### Crystals of space group Cmmm that contain oxygen, calculated minimum direct gaps

Minimum direct gaps were calculated for 11 crystals of space group Cmmm that contain oxygen with revTPSS in VASP 6.6.1 and are collected below. Structures relaxed beforehand with r2SCAN. The mean atomic mass needs no calculation and is given from the formula.

| crystal | minimum direct gap (eV) | mean atomic mass (u) |
|---|---|---|
| ZnPt3O6 | 0.4 | 74.66 |
| ZrHfO4 | 3.8 | 55.62 |
| Ba3HfTi2O9 | 2.3 | 55.35 |
| Ba3Ti2SnO9 | 2.5 | 51.36 |
| Ba3ZrTi2O9 | 2.3 | 49.53 |
| Sr3ZnO4 | 2.0 | 49.03 |
| Zr3HfO8 | 3.5 | 48.35 |
| WMoO6 | 0.2 | 46.97 |
| MgZn3O4 | 1.3 | 35.56 |
| Ca3ZnO4 | 3.0 | 31.20 |
| Mg3ZnO4 | 3.5 | 25.29 |

The largest minimum direct gap belongs to ZrHfO4 (3.8 eV) and the smallest to WMoO6 (0.2 eV). Mean atomic mass versus minimum direct gap: no discernible pattern. Mg3ZnO4 3.5 eV, Ca3ZnO4 3.0 eV, Sr3ZnO4 2.0 eV. Minimum direct gap decreases with each step down the group. Mean minimum direct gap: 3.2 eV for the 3 crystals that contain zirconium, 1.9 eV for the others. Not all of these crystals are necessarily makeable. This type of calculation does not decide that, and some exist only on paper.